# Calculated gap between filled and empty levels, change in volume per atom and distance to the site's neighbours of point defects in crystals that contain oxygen

Below are 12 point defects in crystals that contain oxygen with their gap between filled and empty levels, change in volume per atom and distance to the site's neighbours, all calculated with r2SCAN using the unnamed code.

```
crystal     crystal structure                      defect  gap between filled and empty levels (eV)  change in volume (%)  mean distance to neighbours (Å)
LiNbO3                    R3c   H-doped, cell of 70 atoms                                      3.86                  0.22                            2.347
MgMoO4                   C2/m   W-doped, cell of 24 atoms                                      4.16                  0.17                            1.778
ScTaO4                   P2/c                    12.5% Hf                                      0.00                  0.83                            2.082
ZrTi3O8                  C222   N-doped, cell of 36 atoms                                      1.42                  0.34                            2.077
W3MoO12                    P4  Nb-doped, cell of 32 atoms                                      0.00                  4.74                            1.922
TaNO                     C2/m  Bi-doped, cell of 48 atoms                                      1.65                  1.33                            2.193
BaBiO3                    R-3  Sn-doped, cell of 30 atoms                                      0.00                 -2.31                            2.081
KNbO3                    Amm2  Ta-doped, cell of 40 atoms                                      2.49                 -0.33                            2.011
K2Al2Sb2O7              P-3m1  Sn-doped, cell of 26 atoms                                      1.07                  1.09                            1.956
LiLa2FeO6                 R-3  Ba-doped, cell of 40 atoms                                      0.00                  1.01                            2.749
MgZnO2                  P-4m2                      25% Ga                                      0.00                  1.85                            1.911
Ba3Nb2O8                 R-3m                     3.12% S                                      4.61                  1.99                            2.299
```

Nb-doped W3MoO12 has the largest change in volume per atom in the table, 4.74 %. Sn-doped BaBiO3 has the smallest change in volume per atom, -2.31 %. Across this table, gap between filled and empty levels and change in volume per atom vary without a clear connection.